Table of density of states near the Fermi level, degree of spin polarisation near the Fermi level and net spin moment per atom for crystals that contain ruthenium

Calculated density of states near the Fermi level, degree of spin polarisation near the Fermi level and net spin moment per atom of 11 crystals that contain ruthenium (PW91, SIESTA). Geometries come from a prior relaxation with PBEsol. Mean atomic masses follow from the formulas, not from the calculations.

| crystal | DOS within 0.2 eV of the Fermi level (states/eV per atom) | mean atomic mass (u) | degree of spin polarisation (%) | net moment per atom (μB) |
|---|---|---|---|---|
| Co2RhRu (P4/mmm) | 1.343 | 80.46 | 8 | 0.58 |
| FeNiRu2 (C2/m) | 1.119 | 79.17 | 4 | 0.57 |
| TiV2RuO6 (R3) | 0.409 | 34.68 | 95 | 0.40 |
| SrCaRu2O6 (Imm2) | 0.447 | 42.58 | 44 | 0.38 |
| BaSrRu2O6 (Imm2) | 0.412 | 52.31 | 26 | 0.36 |
| SrRu2PbO6 (Imm2) | 0.493 | 59.30 | 25 | 0.34 |
| SrRu2SnO6 (Imm2) | 0.595 | 50.45 | 36 | 0.23 |
| CoIr2Ru3 (P-3m1) | 1.063 | 124.43 | 9 | 0.23 |
| Sr2HfRuO6 (I4/m) | 0.263 | 55.08 | 98 | 0.20 |
| RuSnPb2O6 (P4/mmm) | 0.335 | 73.02 | 6 | 0.13 |
| Ba2TaRuO6 (P4/mmm) | 0.280 | 65.27 | 35 | 0.10 |

Of all entries, Sr2HfRuO6 has the highest degree of spin polarisation near the Fermi level and FeNiRu2 the lowest degree of spin polarisation near the Fermi level, at 98 % and 4 %. As the mean atomic mass rises, the degree of spin polarisation near the Fermi level mostly falls. Compared with FeNiRu2, CoIr2Ru3 has the higher mean atomic mass (124.43 u against 79.17 u), yet its degree of spin polarisation near the Fermi level of 9 % is higher than the 4 % of FeNiRu2. Averaged over the 8 crystals that contain oxygen, the degree of spin polarisation near the Fermi level is 46 %. Over the others it is 7 %.